Results for crystals of three elements: band gap, formation energy and mean nearest-neighbour distance

Below you will find band gap, formation energy and mean nearest-neighbour distance of 13 crystals of three elements. The numbers come from r2SCAN+D3(BJ) calculations run in VASP 6.6.1.

```
crystal            band gap (eV)  formation energy (eV/atom)  mean nearest-neighbour distance (Å)
GaB5N6 (P-62m)              4.44                       -1.09                               1.4866
Ge3Sb2O9 (P6_3/m)           3.56                       -1.71                               1.7780
MgSnO3 (P4mm)               1.95                       -1.99                               1.9988
Hg4Se3S (Cc)                1.39                       -0.21                               2.4672
Hf2SeS3 (P-3m1)             1.07                       -1.81                               2.5559
HfSn4Se10 (P-3m1)           0.84                       -0.66                               2.7013
Sb3As5Se12 (Pm)             0.59                       -0.16                               2.4973
ZnSnO3 (R3m)                0.43                       -1.63                               2.0279
Zr2Te5S (Pm)                0.00                       -0.92                               2.7578
Sn2Se3S (P-6m2)             0.00                       -0.17                               2.7295
TiTeSe2 (Pm)                0.00                       -0.83                               2.5642
TiSeS (P3m1)                0.00                       -1.45                               2.4566
Sn2Te3S (Cm)                0.00                       -0.21                               2.7867
```

Of all the crystals listed, Sn2Te3S has the largest mean nearest-neighbour distance (2.7867 Å) and GaB5N6 the smallest (1.4866 Å). Sorting by mean nearest-neighbour distance mostly sorts by band gap in reverse: crystals with a larger mean nearest-neighbour distance generally show a smaller band gap. HfSn4Se10 and TiSeS are a case where it does not hold. HfSn4Se10 has 2.7013 Å for mean nearest-neighbour distance and TiSeS has 2.4566 Å, yet the band gap of HfSn4Se10 is larger, at 0.84 eV against 0.00 eV. Another exception is Hf2SeS3 compared with ZnSnO3. Hf2SeS3 has the larger mean nearest-neighbour distance (2.5559 Å against 2.0279 Å), yet its band gap of 1.07 eV is larger than the 0.43 eV of ZnSnO3.